Outward shift of the neighbours and gap between filled and empty levels of tellurium vacancies

The table below lists the outward shift of the neighbours and gap between filled and empty levels of 11 tellurium vacancies, all calculated with rev-vdW-DF2 in VASP.

```
crystal     crystal structure                                                defect  mean outward shift of neighbours (Å)  gap between filled and empty levels (eV)
SnBiSbTe4                 R3m  Te vacancy (next to 3 Sb and 3 Sn), cell of 27 atoms                                 -0.13                                     0.139
Mo4Te6SeS                P3m1            Te vacancy (site 3 of 6), cell of 35 atoms                                  0.05                                     0.000
Y2Ge2Te5                P-3m1            Te vacancy (next to 3 Y), cell of 35 atoms                                  0.02                                     0.000
W3MoTe8                 P-6m2            Te vacancy (site 3 of 4), cell of 35 atoms                                 -0.24                                     0.455
Sb2Te2Se                  P-1            Te vacancy (site 1 of 3), cell of 29 atoms                                 -0.16                                     0.180
W2TeSe3                  C2/m                          Te vacancy, cell of 23 atoms                                 -0.11                                     0.454
Sc2Ge2Te5               P-3m1           Te vacancy (next to 6 Ge), cell of 35 atoms                                 -0.15                                     0.298
WMo3Te6Se2               P3m1            Te vacancy (site 3 of 6), cell of 35 atoms                                  0.11                                     0.037
WMoTe3Se                 P3m1            Te vacancy (site 3 of 3), cell of 23 atoms                                 -0.20                                     0.262
GeBiSb3Te7               P3m1            Te vacancy (site 5 of 7), cell of 35 atoms                                 -0.08                                     0.282
Ge4TeSe2S                  Pm                          Te vacancy, cell of 31 atoms                                 -0.56                                     0.464
```

The outward shift of the neighbours is largest for the Te vacancy in WMo3Te6Se2, at 0.11 Å, and smallest for the Te vacancy in Ge4TeSe2S, at -0.56 Å. As a rule, though not without exceptions, the crystals whose outward shift of the neighbours is larger are those whose gap between filled and empty levels is smaller. Not every pair follows the trend. Compare the Te vacancy in W2TeSe3 and the Te vacancy in Sb2Te2Se: the outward shift of the neighbours is -0.11 Å for the Te vacancy in W2TeSe3 and -0.16 Å for the Te vacancy in Sb2Te2Se, while the gap between filled and empty levels is 0.454 eV and 0.180 eV, so here the gap between filled and empty levels is larger for the crystal whose outward shift of the neighbours is larger.